Table: mean nearest-neighbour distance and density for crystals with the rock-salt structure

For 13 crystals with the rock-salt structure I calculated the mean nearest-neighbour distance and density with SCAN, using GPAW, and the following table sets out the results. The mean atomic mass is taken from the formula, so it is not a calculated result like the rest of the table.

```
crystal,mean atomic mass (u),mean nearest-neighbour distance (Å),density (g/cm³)
AlN,20.5,2.0189,4.14
MgS,28.2,2.5990,2.67
ZnO,40.7,2.1302,6.99
ZnS,48.7,2.5253,5.02
AlAs,51.0,2.6283,4.66
KBr,59.5,3.2840,2.79
CdO,64.2,2.3499,8.22
LiI,66.9,3.0105,4.07
CdS,72.2,2.7206,5.96
SnS,75.4,2.9014,5.13
InAs,94.9,2.8315,6.94
ZnTe,96.5,2.8402,6.99
PbSe,143.1,3.0767,8.16
```

If we sort the table by mean nearest-neighbour distance, AlN comes at one end with 2.0189 Å and KBr at the other with 3.2840 Å. On the whole, crystals with a higher mean atomic mass also have a larger mean nearest-neighbour distance, though the rule is not strict. Not every pair fits. For InAs and KBr the mean atomic mass is 94.9 u and 59.5 u, the mean nearest-neighbour distance 2.8315 Å and 3.2840 Å, so InAs has the smaller mean nearest-neighbour distance in spite of its higher mean atomic mass.